Point defects in crystals that contain niobium: substitution energy and distance to the site's neighbours

We calculated the substitution energy and distance to the site's neighbours of 13 point defects in crystals that contain niobium with PBE, using VASP 6.6.1, and collected the results in the table below.

| crystal | crystal structure | defect | substitution energy (eV) | mean distance to neighbours (Å) |
|---|---|---|---|---|
| Nb2GaC | P6_3/mmc | B-doped, cell of 32 atoms | 0.26 | 2.2179 |
| TiTaNbC3 | P3m1 | Mn-doped, cell of 24 atoms | 3.05 | 2.1610 |
| SrNbRu2Si2 | P4mm | Zr-doped, cell of 24 atoms | −1.38 | 2.9120 |
| LiNbO3 | R3c | Mn-doped, cell of 40 atoms | 2.85 | 2.1859 |
| NbAlFe2 | Heusler | W-doped, cell of 32 atoms | 0.70 | 2.5220 |
| TaNbRu2 | P4/mmm | Zr-doped, cell of 32 atoms | −0.24 | 2.7405 |
| TaNbCo6 | P4/mmm | Ti-doped, cell of 32 atoms | −0.11 | 2.5478 |
| NbMoCN | P3m1 | Cl-doped, cell of 36 atoms | 4.27 | 2.3831 |
| TiNb2C3 | Immm | Cl-doped, cell of 30 atoms | 1.57 | 2.4905 |
| TiNb3Mo2C3 | P3m1 | Ta-doped, cell of 36 atoms | 0.00 | 2.1642 |
| TaNb3Al12 | Pmmm | Zr-doped, cell of 32 atoms | −0.05 | 2.8681 |
| Ta4NbC5 | C2/m | N-doped, cell of 30 atoms | −0.75 | 2.2967 |
| TaNbO5 | Pm | N-doped, cell of 28 atoms | 4.58 | 1.9478 |

The range of distance to the site's neighbours runs from 1.9478 Å for N-doped TaNbO5 up to 2.9120 Å for Zr-doped SrNbRu2Si2. On the whole, the substitution energy drops as the distance to the site's neighbours rises, though not in every case.

Cl-doped NbMoCN and Ta-doped TiNb3Mo2C3 are an exception. Cl-doped NbMoCN has a larger distance to the site's neighbours than Ta-doped TiNb3Mo2C3 (2.3831 Å and 2.1642 Å), but a higher substitution energy (4.27 eV and 0.00 eV). Likewise, W-doped NbAlFe2 has a larger distance to the site's neighbours than N-doped Ta4NbC5, at 2.5220 Å against 2.2967 Å, and still a higher substitution energy, at 0.70 eV against −0.75 eV. Compare Mn-doped LiNbO3 and Ta-doped TiNb3Mo2C3. Their distance to the site's neighbours is nearly equal, 2.1859 Å and 2.1642 Å, while their substitution energy clearly differs, 2.85 eV and 0.00 eV. Defect energies refer to neutral defects, with atoms exchanged with the pure elements.